**Data set of crystals of space group P-6m2 that contain oxygen with mean nearest-neighbour distance, effective electron mass and band gap**

With LDA in VASP 6.6.1, the mean nearest-neighbour distance, effective electron mass and band gap were calculated for 6 crystals of space group P-6m2 that contain oxygen. The table collects the results.

```
crystal    mean nearest-neighbour distance (Å)  electron mass (mₑ)  band gap (eV)
ScAlIn2O6                                1.986                0.29          2.363
KZnCO3F                                  1.662                0.40          1.446
RbZnCO3F                                 1.704                0.38          1.081
Lu2GaBiO6                                2.088                0.63          1.347
NaZnCO3F                                 1.611                0.43          2.090
ScAlBi2O6                                2.030                0.29          1.100
```

In the series NaZnCO3F 0.43 mₑ, KZnCO3F 0.40 mₑ, RbZnCO3F 0.38 mₑ, only one element changes, moving down its group, and the effective electron mass falls step by step. Between mean nearest-neighbour distance and effective electron mass there is no evident trend across the listed crystals.